The table gives distance to the site's neighbours and change in volume per atom of 9 point defects in crystals that contain nickel. These are calculated values, obtained with MACE-MPA-0 in MACE.

```
crystal     crystal structure                                             defect  mean distance to neighbours (Å)  change in volume (%)
NiPd                    P-3m1                                           8.33% Cu                            2.682                  -1.1
CoNi4Si10                Immm                                              5% In                            2.659                   2.1
Co3Ni3Pt2                P4mm                                           16.7% Zn                            2.631                   1.2
AlNiCu                   P3m1                                             25% Ge                            2.620                   0.9
Al2Ni3Pt3                Pmmm  12.5% Fe, +2.4% biaxial strain in the (001) plane                            2.618                   0.1
AlNi                CsCl type                         Si-doped, cell of 32 atoms                            2.575                   0.9
GaNi6Si                P4/mmm                         Co-doped, cell of 32 atoms                            2.532                   0.0
Ni2PtIrSi4                 Pm                                           12.5% Ge                            2.480                   1.4
Ni2SiO4                spinel                         Cu-doped, cell of 28 atoms                            2.120                   0.4
```

No clear link between the distance to the site's neighbours and the change in volume per atom appears in these results. CoNi4Si10 with 5% In has the largest change in volume per atom in the table, at 2.1 %. NiPd with 8.33% Cu has the smallest, at -1.1 %.